For 16 films that contain gallium, I ran PBEsol calculations in VASP 6.6.1 and collected the ionisation energy, mean nearest-neighbour distance, band gap and electron affinity in the table below.

```
crystal,crystal structure,film,ionisation energy (eV),mean nearest-neighbour distance (Å),band gap (eV),electron affinity (eV)
Y3GaO6(0001),–,"10 Å, Ga at the surface",6.437,2.066,3.83,2.602
ScGaO3(100),C2/m,18.8 Å,6.483,1.886,3.49,2.997
Ga2O3(100),–,"12 Å, Ga at the surface",7.072,1.867,2.20,4.877
Al2GaIn2P5(010),Cm,4.0 Å,5.695,2.336,1.91,3.782
AlGaO3(001),C2/m,16.7 Å,6.692,1.796,1.91,4.779
AlGaHgO4(11-20),R3m,4.7 Å,6.825,1.832,1.83,4.992
GaIn3O6(0001),–,"10 Å, Ga at the surface",7.103,2.012,1.73,5.376
AlGa2InP4(010),Cm,7.8 Å,5.545,2.349,1.66,3.880
GaP(10-10),–,"10 Å, P at the surface",5.231,2.311,1.30,3.930
GaSb(11-20),wurtzite,4.3 Å,5.106,2.599,1.25,3.857
GaIn4Sb5(100),Imm2,4.6 Å,4.817,2.720,1.02,3.800
Ga2AsN(11-20),P3m1,7.1 Å,4.978,2.031,0.60,4.373
GaBi(110),zinc blende,4.5 Å,4.399,2.707,0.60,3.801
Al2GaInP4(010),Cm,5.9 Å,5.522,2.362,0.48,5.038
Ga3In2P5(11-20),R3m,5.9 Å,5.329,2.391,0.43,4.896
GaIn2SbAs2(010),Cm,6.4 Å,4.789,2.553,0.20,4.588
```

There is a tendency for the ionisation energy to be higher where the band gap is larger. Compare Y3GaO6(0001) with GaIn3O6(0001): at 3.83 eV against 1.73 eV, the band gap of Y3GaO6(0001) is larger, while its ionisation energy of 6.437 eV is lower than the 7.103 eV of GaIn3O6(0001). Averaged over the 6 entries that contain oxygen, the band gap is 2.50 eV. The remaining crystals average 0.94 eV.